Computed surface energy and electron affinity across films with (110) faces

For 6 films with (110) faces, the table gives surface energy and electron affinity. The values come from PBEsol calculations that I run in GPAW 26.7.0.

```
crystal       crystal structure    film  surface energy (J/m²)  electron affinity (eV)
KF(110)               rock salt  15.0 Å                   0.42                   0.818
InP(110)            zinc blende   4.2 Å                   0.58                   3.700
Zn2CdS3(110)             Cmc2_1  11.7 Å                   0.45                   3.929
ZnSnP2(110)               I-42d   7.9 Å                   0.80                   4.547
Mg2CdO3(110)             I4/mmm   4.4 Å                   0.74                   3.240
H4BrN(110)                P-43m  11.2 Å                   0.19                   1.811
```

Crystals with a larger electron affinity mostly have a higher surface energy as well, though not without exception. Zn2CdS3(110) and Mg2CdO3(110) go against this: Zn2CdS3(110) has the larger electron affinity (3.929 eV against 3.240 eV), yet its surface energy is lower, 0.45 J/m² against 0.74 J/m². Of all the crystals here, ZnSnP2(110) comes out with the largest electron affinity (4.547 eV), while KF(110) has the smallest (0.818 eV).